The following table gives 14 crystals of space group I4/mcm together with their volume per atom and band gap, as obtained from PBE calculations run in Quantum ESPRESSO.

| crystal | volume per atom (Å³) | band gap (eV) |
|---|---|---|
| CsPbCl3 | 36.70 | 2.39 |
| InTe | 33.49 | 0.00 |
| InS | 26.30 | 0.29 |
| PdPb2 | 24.32 | 0.00 |
| CaOsSe3 | 22.76 | 0.00 |
| Zr2Al | 21.03 | 0.00 |
| KAuF4 | 18.61 | 2.35 |
| AgAuF4 | 15.86 | 1.07 |
| BaZrO3 | 15.15 | 3.17 |
| KHF2 | 14.19 | 6.93 |
| CuIr2 | 13.94 | 0.00 |
| SrCu2B2O6 | 12.97 | 0.00 |
| SrRuO3 | 12.40 | 0.00 |
| LaAlO3 | 11.18 | 3.56 |

There is no obvious tendency connecting band gap and volume per atom in this table, so one cannot be used to guess the other. The volume per atom is largest for CsPbCl3 (36.70 Å³) and smallest for LaAlO3 (11.18 Å³).